Below are the minimum direct gaps of 12 crystals of three elements. The calculations used BLYP as implemented in SIESTA. The geometries used here come from earlier relaxations with PBE. Mean atomic masses need no calculation of the kind above. They are read off the chemical formula.

| crystal | mean atomic mass (u) | minimum direct gap (eV) |
|---|---|---|
| MgZn5O6 (P3m1) | 37.27 | 1.3 |
| TaVO5 (Pm) | 44.56 | 1.4 |
| TaNbO5 (C2/m) | 50.55 | 1.9 |
| TaNbO5 (Pmm2) | 50.55 | 2.2 |
| MgV2O6 (C2/m) | 24.69 | 2.6 |
| LaAsO3 (P2_1/m) | 52.37 | 2.8 |
| ScAlN2 (P3m1) | 24.99 | 3.2 |
| GeSiC2 (P3m1) | 31.18 | 3.5 |
| Li2ZrO3 (C2/c) | 25.52 | 3.9 |
| YTaO4 (C2/c) | 55.64 | 4.1 |
| YScO3 (Pnma) | 36.37 | 4.5 |
| Ba3HfF10 (Pmmm) | 55.75 | 5.2 |

The minimum direct gap does not follow the mean atomic mass in any clear way here. Of all entries, Ba3HfF10 has the largest minimum direct gap (5.2 eV) and MgZn5O6 the smallest minimum direct gap (1.3 eV). The mean minimum direct gap is 2.7 eV among the 9 crystals that contain oxygen and 4.0 eV among the rest.